Minimum direct gap and effective hole mass across a set of crystals of space group P2/m

We calculated the minimum direct gap and effective hole mass of 8 crystals of space group P2/m with r2SCAN, using VASP 6.6.1. The results are shown in the table below. Before these calculations, the crystal structures had been relaxed with PBE+D3(BJ). The mean atomic mass is not a result of the calculations. It follows directly from the chemical formula.

```
crystal    minimum direct gap (eV)  mean atomic mass (u)  hole mass (mₑ)
PtSnSe2S2                     0.85                 89.31           0.335
ZrTiN2Cl2                     1.89                 39.67           0.886
ZrPtSe2S2                     0.76                 84.73           0.477
HfPtS4                        1.14                 83.64           0.585
InAgI4                        1.15                121.71           0.862
Mo2SeS3                       1.43                 61.18           0.746
TiPtS4                        0.54                 61.86           0.480
HfPtSe2S2                     0.88                 99.27           0.516
```

There is a tendency in the table: where the effective hole mass is larger, the minimum direct gap is usually larger as well. It is a tendency, not a strict law, so some crystals may not follow it. We can see an exception when we compare TiPtS4 with PtSnSe2S2. TiPtS4 has the larger effective hole mass (0.480 mₑ against 0.335 mₑ), and yet its minimum direct gap of 0.54 eV is smaller than the 0.85 eV of PtSnSe2S2. Of all the crystals in the table, ZrTiN2Cl2 has the largest minimum direct gap, at 1.89 eV, and TiPtS4 has the smallest minimum direct gap, at 0.54 eV.